### Films with (0001) faces: mean nearest-neighbour distance and surface energy

For 13 films with (0001) faces, the table gives the mean nearest-neighbour distance and surface energy, as calculated with SevenNet-l3i5 in SevenNet 0.13.0.

```
crystal	crystal structure	film	mean nearest-neighbour distance (Å)	surface energy (J/m²)
TiNiO3(0001)	R-3	18.1 Å	1.8948	1.693
Sc2O3(0001)	R-3c	4.7 Å	1.9586	1.295
SnO2(0001)	P3_221	10.6 Å	1.9604	0.498
LuOF(0001)	R-3m	18.6 Å	2.2661	1.135
NiSi2(0001)	CdI2 type	15.9 Å	2.3920	1.155
In2S3(0001)	R-3c	5.9 Å	2.4707	0.214
Al3Cu2(0001)	P-3m1	10.0 Å	2.4762	1.237
TiNi3(0001)	P6_3/mmc	14.4 Å	2.4828	1.749
TaCo3(0001)	R-3m	16.4 Å	2.4905	1.984
Mn3Ge(0001)	P6_3/mmc	6.2 Å	2.5243	1.809
TaSi2(0001)	P6_422	10.9 Å	2.5966	1.703
Co2Ru(0001)	CdI2 type	6.2 Å	2.5967	3.930
Re(0001)	hcp	11.1 Å	2.7467	2.333
```

Re(0001) has the largest mean nearest-neighbour distance in the table, 2.7467 Å, and TiNiO3(0001) the smallest, 1.8948 Å. Mean nearest-neighbour distance and surface energy mostly rise together: a larger mean nearest-neighbour distance usually means a higher surface energy. Counterexample: In2S3(0001) and TiNiO3(0001). Mean nearest-neighbour distance: 2.4707 Å and 1.8948 Å. Surface energy: 0.214 J/m² and 1.693 J/m². So In2S3(0001) has the larger mean nearest-neighbour distance and yet the lower surface energy. The mean nearest-neighbour distance of In2S3(0001), 2.4707 Å, is close to that of TaCo3(0001), 2.4905 Å. Their surface energies, 0.214 J/m² and 1.984 J/m², are not.